### Crystals of space group Pmm2, calculated mean nearest-neighbour distance, minimum optical phonon frequency and density

The table lists mean nearest-neighbour distance, minimum optical phonon frequency and density for 13 crystals of space group Pmm2. All values were calculated at the SevenNet-l3i5+D3(BJ) level with SevenNet.

\begin{tabular}{lrrr}
\hline
crystal & mean nearest-neighbour distance (Å) & min. optical phonon at Γ (cm⁻¹) & density (g/cm³) \\
\hline
NaZr2AlO6 & 2.0015 & -196.98 & 4.092 \\
Sr2HfTiO6 & 2.1011 & -132.67 & 6.289 \\
Mg2TiSnO6 & 1.9366 & -120.98 & 3.906 \\
ZrSnPb2O6 & 2.1278 & -94.19 & 8.266 \\
HfTiPb2O6 & 2.0560 & -67.72 & 9.014 \\
TiSnPb2O6 & 2.0673 & -59.17 & 8.407 \\
ZrTiPb2O6 & 2.0488 & -48.13 & 7.720 \\
Mg2HfTiO6 & 1.9274 & 38.58 & 4.689 \\
ZnCdTeSe & 2.5716 & 39.48 & 5.632 \\
MgSn5O6 & 2.1483 & 48.83 & 5.642 \\
GaInSbP & 2.5168 & 73.11 & 5.202 \\
GaInAsP & 2.4514 & 77.29 & 5.004 \\
MgSn3O4 & 2.1170 & 77.69 & 5.279 \\
\hline
\end{tabular}

The highest density in the table belongs to HfTiPb2O6, at 9.014 g/cm³. The lowest belongs to Mg2TiSnO6, at 3.906 g/cm³. Knowing the mean nearest-neighbour distance tells little about the density here. Averaged over the 4 crystals that contain lead, the density is 8.352 g/cm³. For the rest it is 5.082 g/cm³. Negative values in the phonon table stand for imaginary frequencies. An imaginary frequency means the structure is not stable in this form.